Set: 6 crystals of space group R-3m. Quantities: elastic constant C12, density, minimum direct gap and lattice parameter a. Source: r2SCAN+D4 calculations in VASP 6.6.1.

| crystal | C12 (GPa) | density (g/cm³) | minimum direct gap (eV) | a (Å) |
|---|---|---|---|---|
| Bi2Te3 | 18.36 | 7.536 | 0.7 | 4.3977 |
| MgI2 | 13.68 | 4.415 | 4.3 | 4.1605 |
| Bi2Se3 | 24.24 | 7.449 | 0.7 | 4.1442 |
| MgCl2 | 19.10 | 2.375 | 6.5 | 3.6172 |
| K4SeS | 13.25 | 2.086 | 2.7 | 5.3191 |
| GaS | 42.41 | 3.883 | 2.2 | 3.5871 |

A larger lattice parameter a usually goes with a lower elastic constant C12 in this table. The trend fails for Bi2Te3 against MgI2. Lattice parameter a: 4.3977 Å and 4.1605 Å. Elastic constant C12: 18.36 GPa and 13.68 GPa. The elastic constant C12 of Bi2Te3 is higher despite the larger lattice parameter a. Of all entries, GaS shows the highest elastic constant C12, 42.41 GPa. At the other end is K4SeS, with 13.25 GPa.